This table gives effective electron mass and ionisation energy for 6 sheets that contain sulfur. The values are not measured. They were calculated with optB86b-vdW, using VASP 6.6.1. All structures had first been relaxed with PBE+D3(BJ). The properties were then calculated with another method.

\begin{tabular}{lrrr}
\hline
crystal & form & electron mass (mₑ) & ionisation energy (eV) \\
\hline
HfS2 & single layer & 0.42 & 6.470 \\
ZrS2 & single layer & 0.48 & 6.514 \\
MoS2 & 3 layers & 0.76 & 5.463 \\
WSeS & 2 layers & 0.64 & 5.215 \\
MoSeS & single layer & 0.52 & 5.715 \\
SnS2 & 3 layers & 0.39 & 6.796 \\
\hline
\end{tabular}

The highest ionisation energy in the table belongs to SnS2 (6.796 eV), and the lowest to WSeS (5.215 eV). In general, the effective electron mass is smaller where the ionisation energy is higher, although there are exceptions. Compare ZrS2 and HfS2. ZrS2 has the higher ionisation energy, 6.514 eV against 6.470 eV. Its effective electron mass, however, is larger: 0.48 mₑ against 0.42 mₑ.